**Calculated volume per atom, density and band gap of crystals of space group P-3m1 that contain oxygen**

Using VASP 6.6.1 at the AM05 level, I obtained the volume per atom, density and band gap for 9 crystals of space group P-3m1 that contain oxygen, as tabulated below. Note on the mass column: these values follow from the formulas and were not computed.

```
crystal       volume per atom (Å³)  mean atomic mass (u)  density (g/cm³)  band gap (eV)
CoNi5O6                      8.742                 37.37             7.10           0.00
ScGaCu2O4                   11.833                 38.22             5.36           1.08
AlGaCu2O4                   10.448                 35.97             5.72           1.41
SrCa3Nb2O9                  15.215                 35.84             3.91           3.01
ScAlCu2O4                   11.312                 32.88             4.83           1.92
Hf2TiO6                     10.078                 55.65             9.17           1.84
AlInCu2O4                   11.798                 41.61             5.86           0.72
BaSrCa2Nb2O9                15.845                 42.33             4.44           3.09
Ba3SrNb2O9                  15.894                 55.29             5.78           2.96
```

In terms of band gap, BaSrCa2Nb2O9 (3.09 eV) and CoNi5O6 (0.00 eV) mark the two ends of the set. As a rule, though not without exceptions, the crystals with a larger band gap are also those whose volume per atom is larger. An exception is found for Hf2TiO6 and AlInCu2O4: the band gap of Hf2TiO6 is larger (1.84 eV against 0.72 eV), yet its volume per atom is smaller (10.078 Å³ against 11.798 Å³). I find a mean band gap of 3.02 eV for the 3 crystals that contain niobium, and of 1.16 eV for all others.